## Calculated minimum direct gaps of crystals of four elements

The table lists the minimum direct gaps of 12 crystals of four elements, calculated with G0W0@PBEsol in VASP 6.6.1. The geometries come from an earlier relaxation with PBE. The mean atomic mass follows from the formula alone and does not come from the calculations.

<table>
<tr><th>crystal</th><th>structure</th><th>minimum direct gap (eV)</th><th>mean atomic mass (u)</th></tr>
<tr><td>ScTaPd2Pb2</td><td>R3m</td><td>0.986</td><td>142</td></tr>
<tr><td>Sr2TlAsI2</td><td>P-6m2</td><td>1.231</td><td>118</td></tr>
<tr><td>Y3Sc2InN6</td><td>P3m1</td><td>1.837</td><td>46</td></tr>
<tr><td>Al3GaAs2P2</td><td>Fmm2</td><td>2.062</td><td>45</td></tr>
<tr><td>Al2Ga2AsP3</td><td>Amm2</td><td>2.153</td><td>45</td></tr>
<tr><td>AlInCu2O4</td><td>P-3m1</td><td>2.352</td><td>42</td></tr>
<tr><td>CdSi2PbO7</td><td>C2</td><td>2.527</td><td>44</td></tr>
<tr><td>ZrTiSn2O6</td><td>P4mm</td><td>3.262</td><td>47</td></tr>
<tr><td>ScAlGaN3</td><td>Imm2</td><td>3.309</td><td>31</td></tr>
<tr><td>Sr2ZrTiO6</td><td>P4/mmm</td><td>4.042</td><td>41</td></tr>
<tr><td>Li2TiWO6</td><td>R3</td><td>4.683</td><td>34</td></tr>
<tr><td>Mg2HfSiO6</td><td>R3</td><td>6.985</td><td>35</td></tr>
</table>

There is a tendency for the mean atomic mass to be lower where the minimum direct gap is larger. One counterexample is ZrTiSn2O6, whose minimum direct gap of 3.262 eV is larger than that of Al3GaAs2P2 (2.062 eV), although its mean atomic mass, 47 u, is higher than the 45 u of Al3GaAs2P2. Of the crystals in the table, Mg2HfSiO6 has the largest minimum direct gap at 6.985 eV, and ScTaPd2Pb2 has the smallest, at 0.986 eV. On average, the minimum direct gap is 3.975 eV for the 6 crystals that contain oxygen and 1.930 eV for the rest.